## Screening of carbon-doped crystals that contain nitrogen by substitution energy, distance to the site's neighbours and change in volume per atom

We ran PBEsol calculations in Quantum ESPRESSO for 13 carbon-doped crystals that contain nitrogen. The table gives the resulting substitution energy, distance to the site's neighbours and change in volume per atom for each of them.

```
crystal   crystal structure                                                                defect  substitution energy (eV)  mean distance to neighbours (Å)  change in volume (%)
Sc3AlN4                Cmmm                                             C-doped, cell of 32 atoms                     4.202                           2.2072                   0.7
Si3N4                P6_3/m                                             C-doped, cell of 42 atoms                     3.793                           1.8097                   0.9
Sr2NCl                 R-3m     C-doped, +1% biaxial strain in the (0001) plane, cell of 28 atoms                     3.992                           2.6789                   0.3
ZrN               rock salt                                             C-doped, cell of 32 atoms                     1.717                           2.2689                   0.5
V3Ga3N8                 P-6                                             C-doped, cell of 28 atoms                     3.225                           1.9045                   0.6
YN                rock salt                                             C-doped, cell of 32 atoms                     4.150                           2.4582                   0.7
GaAlN2                P-4m2                                             C-doped, cell of 32 atoms                     4.425                           1.9500                   1.0
Sc3ZrN4               Pm-3m                                             C-doped, cell of 32 atoms                     3.193                           2.2464                   0.6
Hf3Ge3N8                 R3                                             C-doped, cell of 28 atoms                     2.245                           2.0186                   1.5
AlN               rock salt                                             C-doped, cell of 32 atoms                     4.630                           2.0300                   1.1
Si2N2O               Cmc2_1                                             C-doped, cell of 30 atoms                     3.965                           1.8120                   1.4
BN                 wurtzite  C-doped, −0.75% biaxial strain in the (0001) plane, cell of 36 atoms                     4.682                           1.5729                   0.5
AlGa4N5                 I-4                                             C-doped, cell of 30 atoms                     3.848                           1.9569                   0.8
```

Among these crystals, C-doped BN has the highest substitution energy, at 4.682 eV, while C-doped ZrN has the lowest substitution energy, at 1.717 eV. Sorting by substitution energy leaves the distance to the site's neighbours without a clear pattern. The 4 crystals that contain aluminium have a mean substitution energy of 4.276 eV, compared with 3.440 eV for the rest. The substitution energy hardly separates C-doped Sr2NCl from C-doped Si2N2O (3.992 eV against 3.965 eV), while the distance to the site's neighbours does, at 2.6789 Å and 1.8120 Å.

Each defect is neutral, and any atom added or removed is exchanged with its pure element.